Results: distance to the site's neighbours and change in volume per atom of point defects in crystals that contain germanium

This section reports the distance to the site's neighbours and change in volume per atom of 16 point defects in crystals that contain germanium. The values were calculated with SevenNet 0.13.0, using SevenNet-l3i5.

| crystal | crystal structure | defect | mean distance to neighbours (Å) | change in volume (%) |
|---|---|---|---|---|
| GeSn | P3m1 | 25% In, +1% biaxial strain in the (0001) plane | 2.7878 | −0.29 |
| SiGe3Sn4 | P3m1 | 6.25% In, +3% biaxial strain in the (0001) plane | 2.7450 | −0.01 |
| SiGe2Pb | P-4m2 | Sb-doped, cell of 32 atoms | 2.6804 | 2.22 |
| GeS2 | I-42d | 12.5% Te | 2.5991 | 6.43 |
| Mn3Ge | P6_3/mmc | 25% Ga | 2.5869 | −0.19 |
| Ge | I4_1/amd | 12.5% As, +0.5% biaxial strain in the (001) plane | 2.5492 | 1.61 |
| Ge3Sn | P6_3mc | 4.17% Ga | 2.5301 | −0.39 |
| Si3Ge4C | P3m1 | 16.7% Mn | 2.5098 | −1.55 |
| Si3Ge2C | I-4m2 | P-doped, cell of 30 atoms | 2.4148 | 3.62 |
| GeSn3O8 | P2/m | Bi-doped, cell of 24 atoms | 2.1989 | 3.13 |
| Ge3N4 | Fd-3m | 16.7% In | 2.0649 | 6.72 |
| Si3Ge3N8 | P-6 | Sb-doped, cell of 28 atoms | 2.0099 | 4.19 |
| MgGeSnO5 | Amm2 | N-doped, cell of 48 atoms | 2.0063 | 0.59 |
| Si2GeSn3N8 | Pm | 6.25% C | 1.9944 | 1.26 |
| Si7GeC8 | R3m | 4.17% N | 1.9493 | −0.29 |
| GeO2 | P3_121 | H-doped, cell of 27 atoms | 1.7485 | 2.23 |

The smallest distance to the site's neighbours was calculated for H-doped GeO2, 1.7485 Å, whereas GeSn with 25% In reaches the largest distance to the site's neighbours in the set, 2.7878 Å. No tendency linking the change in volume per atom to the distance to the site's neighbours could be identified from these data.